# Summary of effective hole mass, band gap and effective electron mass for crystals of four elements

For 10 crystals of four elements, the effective hole mass, band gap and effective electron mass were calculated with PW91 in VASP 6.6.1. The results are given in the following table. Structural relaxation was carried out in advance with PBEsol, not with the method used for the values reported here. The values of mean atomic mass were taken from the formulas and are not outputs of the calculations.

| crystal | hole mass (mₑ) | mean atomic mass (u) | band gap (eV) | electron mass (mₑ) |
|---|---|---|---|---|
| Si9Ge2PbC12 (P3m1) | 0.849 | 31.2 | 1.65 | 0.45 |
| YSc4InN6 (Pm) | 0.424 | 39.0 | 0.53 | 0.26 |
| Zr2HfSnO8 (I-4) | 1.545 | 50.6 | 3.82 | 0.94 |
| Y2ZrHfO7 (Cm) | 1.750 | 50.9 | 4.52 | 0.50 |
| TaNbAg2O6 (R-3) | 1.759 | 58.6 | 1.43 | 0.45 |
| SiSnPb2O6 (R-3) | 0.725 | 65.7 | 1.50 | 0.34 |
| CsRbSn2Cl6 (P4/mmm) | 0.069 | 66.8 | 0.64 | 0.15 |
| SrHf2PbO6 (Amm2) | 0.675 | 74.8 | 3.48 | 0.77 |
| In2Au2S3O3 (C2) | 0.806 | 76.8 | 0.43 | 0.57 |
| Cd10Te8SeS (Pm) | 0.150 | 112.8 | 0.40 | 0.06 |

The largest effective electron mass in the table belongs to Zr2HfSnO8 (0.94 mₑ). The smallest belongs to Cd10Te8SeS (0.06 mₑ). The data indicate that band gap and effective electron mass tend to increase together. A larger band gap is mostly accompanied by a larger effective electron mass. The tendency is not followed by SiSnPb2O6 and In2Au2S3O3. Here SiSnPb2O6 has the larger band gap, 1.50 eV compared with 0.43 eV, while its effective electron mass of 0.34 mₑ is smaller than the value of 0.57 mₑ for In2Au2S3O3. The comparison of Y2ZrHfO7 with SrHf2PbO6 also runs counter to the tendency, since Y2ZrHfO7 has a larger band gap than SrHf2PbO6, 4.52 eV against 3.48 eV, but its effective electron mass of 0.50 mₑ is smaller than the 0.77 mₑ found for SrHf2PbO6. The 3 crystals that contain hafnium have a mean effective electron mass of 0.74 mₑ, compared with 0.33 mₑ for the remaining crystals.